The table below lists the estimated Vickers hardness and longitudinal speed of sound of 10 crystals of space group Pm that contain phosphorus, all calculated with MACE-MPA-0+D3(BJ) in MACE 0.3.16.

```
crystal        estimated Vickers hardness (GPa)  longitudinal speed of sound (km/s)
Al2Ga6P7N                                   6.3                               6.156
Al2Ga2InP5                                  6.0                               6.233
Al4Ga2As3P3                                 5.9                               6.230
Al4GaIn5P10                                 5.4                               5.841
Ga4Sb2AsP                                   5.1                               4.629
Al2Ga2Sb3P                                  4.4                               4.689
AlGa2InSbP3                                 4.4                               5.011
GaIn3AsP3                                   4.3                               4.736
Al2Ga5InSb2P6                               4.3                               5.016
Al2GaIn5Sb2P6                               3.3                               4.569
```

The highest longitudinal speed of sound in this set belongs to Al2Ga2InP5 (6.233 km/s). The lowest belongs to Al2GaIn5Sb2P6 (4.569 km/s). There is a general trend in the table for the estimated Vickers hardness to be higher where the longitudinal speed of sound is higher. The trend does not hold for Al2Ga5InSb2P6 and Ga4Sb2AsP. Al2Ga5InSb2P6 has a higher longitudinal speed of sound than Ga4Sb2AsP (5.016 km/s and 4.629 km/s). Its estimated Vickers hardness of 4.3 GPa is still lower than the 5.1 GPa of Ga4Sb2AsP. The mean longitudinal speed of sound is 4.783 km/s for the 5 crystals that contain antimony and 5.839 km/s for all the others.

Keep in mind that these results say nothing about whether each crystal can be made. Some are known only from calculations.